Calculated work function and density of states near the Fermi level of films with (100) faces

Listed below are 10 films with (100) faces together with their work function and density of states near the Fermi level, as calculated with PBEsol using SIESTA. The crystal structures used in these calculations had previously been relaxed with PBE.

| crystal | crystal structure | film | work function (eV) | DOS within 0.2 eV of the Fermi level (states/eV per atom) |
|---|---|---|---|---|
| GaSb(100) | I-4m2 | 16.6 Å | 4.2 | 0.423 |
| TiVO4(100) | I-4m2 | 3.8 Å | 4.7 | 0.586 |
| HfPtGe2(100) | Pmn2_1 | 7.7 Å | 4.3 | 0.634 |
| VReSi4(100) | C2/m | 7.7 Å | 4.4 | 0.685 |
| LuRu2Si2(100) | I4/mmm | 8.3 Å | 4.3 | 0.701 |
| CoGe(100) | C2/m | 17.4 Å | 4.3 | 0.708 |
| PtMo(100) | – | 9 Å, Mo at the surface | 5.0 | 0.974 |
| AlFe6AsN2(100) | I-42m | 7.8 Å | 4.0 | 0.989 |
| Hf2Ag(100) | I4/mmm | 8.0 Å | 3.1 | 1.001 |
| NbNi2Ge(100) | Pmmn | 4.0 Å | 4.4 | 1.107 |

The density of states near the Fermi level and the work function show no clear relation in this table. The density of states near the Fermi level ranges from 0.423 states/eV per atom for GaSb(100) to 1.107 states/eV per atom for NbNi2Ge(100).